Calculated values of the maximum atomic spin moment, degree of spin polarisation near the Fermi level, mean nearest-neighbour distance and density of states near the Fermi level are reported for 9 crystals of space group I4/mmm. All calculations were performed with VASP at the PBEsol level.

| crystal | max. spin moment of an atom (μB) | degree of spin polarisation (%) | mean nearest-neighbour distance (Å) | DOS within 0.2 eV of the Fermi level (states/eV per atom) |
|---|---|---|---|---|
| Gd2SbO2 | 6.8 | 6 | 2.49 | 0.1 |
| Sm2TeO2 | 5.1 | 96 | 2.51 | 3.0 |
| MnFe2Pt5 | 3.5 | 18 | 2.70 | 0.9 |
| HoOs2Sn2 | 3.5 | 46 | 2.75 | 1.5 |
| NdPd2Si2 | 3.0 | 54 | 2.56 | 1.4 |
| Nd2NiO4 | 2.7 | 91 | 2.12 | 1.8 |
| Co2Cu | 1.7 | 78 | 2.32 | 1.3 |
| Co3Ni | 1.6 | 71 | 2.44 | 1.0 |
| Ti2Cu3 | 0.3 | 5 | 2.57 | 0.9 |

The upper end of the density of states near the Fermi level range is occupied by Sm2TeO2 (3.0 states/eV per atom) and the lower end by Gd2SbO2 (0.1 states/eV per atom). A higher degree of spin polarisation near the Fermi level is generally accompanied by a higher density of states near the Fermi level, although the trend is not strict. This tendency is not followed by Co2Cu and HoOs2Sn2. Although the degree of spin polarisation near the Fermi level of Co2Cu is higher (78 % against 46 %), its density of states near the Fermi level of 1.3 states/eV per atom is lower than the 1.5 states/eV per atom of HoOs2Sn2.